Here we look at 10 crystals that contain phosphorus. Their volume per atom and minimum direct gap were calculated with rSCAN in VASP and are given in the table. Unlike the other columns, the mean atomic mass is not calculated here but taken from the formula.

| crystal | mean atomic mass (u) | volume per atom (Å³) | minimum direct gap (eV) |
|---|---|---|---|
| Ga5AsP4 (I-4m2) | 54.74 | 20.72 | 1.74 |
| BPO4 (I-4) | 17.63 | 10.47 | 8.46 |
| B2AsP (R3m) | 31.88 | 12.63 | 2.94 |
| GaAlP2 (P-4m2) | 39.66 | 20.34 | 1.98 |
| Al4SbAsP2 (P-42m) | 45.82 | 23.10 | 0.88 |
| NaPTeSe (P3m1) | 65.13 | 31.70 | 0.26 |
| GaIn3P4 (P-43m) | 67.26 | 24.25 | 1.20 |
| InP (wurtzite) | 72.90 | 25.68 | 1.09 |
| In4As3P (Amm2) | 89.38 | 27.75 | 0.24 |
| LiZnP (half-Heusler) | 34.43 | 15.41 | 2.19 |

The volume per atom spans from 10.47 Å³ for BPO4 to 31.70 Å³ for NaPTeSe. As a rule of thumb for this table, the volume per atom is smaller in crystals whose minimum direct gap is larger. Not every pair fits. NaPTeSe has a minimum direct gap of 0.26 eV and In4As3P one of 0.24 eV, so the minimum direct gap of NaPTeSe is larger, but the volume per atom of NaPTeSe is larger: 31.70 Å³, compared with 27.75 Å³ for In4As3P.